Computed mean nearest-neighbour distance, band gap, effective electron mass and effective hole mass for single layers

The table lists the calculated mean nearest-neighbour distance, band gap, effective electron mass and effective hole mass of 6 single layers, obtained with r2SCAN+D3(BJ) in the unnamed code.

| crystal | mean nearest-neighbour distance (Å) | band gap (eV) | electron mass (mₑ) | hole mass (mₑ) |
|---|---|---|---|---|
| GaTeCl | 2.325 | 2.73 | 0.3 | 0.3 |
| WMoSe3S | 2.467 | 1.62 | 0.4 | 0.5 |
| Hg3AsSe3SI | 2.505 | 2.16 | 0.4 | 0.5 |
| In2SeS | 2.583 | 2.13 | 0.2 | 3.9 |
| TaVMoO8 | 1.752 | 1.79 | 1.2 | 4.6 |
| V2MoO8 | 1.708 | 1.59 | 1.0 | 5.7 |

A larger effective hole mass mostly goes with a smaller band gap. One exception is In2SeS, whose effective hole mass (3.9 mₑ) is larger than that of WMoSe3S (0.5 mₑ) while its band gap (2.13 eV) is larger than that of WMoSe3S (1.62 eV).